For each of 12 crystals of space group P4/mmm, the table gives the formation energy and volume per atom as calculated with SevenNet-0+D3(BJ) in SevenNet.

| crystal | formation energy (eV/atom) | volume per atom (Å³) |
|---|---|---|
| BaSrTi2O6 | -3.247 | 12.447 |
| Sc2ZrPbO6 | -2.618 | 12.737 |
| Ca2ScTaO6 | -3.176 | 12.948 |
| BaSc2ZrO6 | -3.019 | 12.989 |
| Sr2ScTaO6 | -3.275 | 13.402 |
| CaSn2PbO6 | -1.871 | 13.488 |
| ScNbPb2O6 | -2.303 | 13.664 |
| CaHf2PbO6 | -3.005 | 13.857 |
| Ca3BN3 | -1.260 | 14.276 |
| Ca4SiGe | -0.555 | 29.515 |
| Na4SrTe2F2 | -1.637 | 31.077 |
| Cs3I2Br | -1.891 | 44.871 |

As a tendency, a higher formation energy goes with a larger volume per atom. Sc2ZrPbO6 and Sr2ScTaO6 run against this: Sc2ZrPbO6 has the higher formation energy (-2.618 eV/atom against -3.275 eV/atom), yet its volume per atom is smaller, 12.737 Å³ against 13.402 Å³. Ca3BN3 and Cs3I2Br also run against the tendency. The formation energy of Ca3BN3 is higher (-1.260 eV/atom versus -1.891 eV/atom), but its volume per atom is smaller than that of Cs3I2Br (14.276 Å³ versus 44.871 Å³).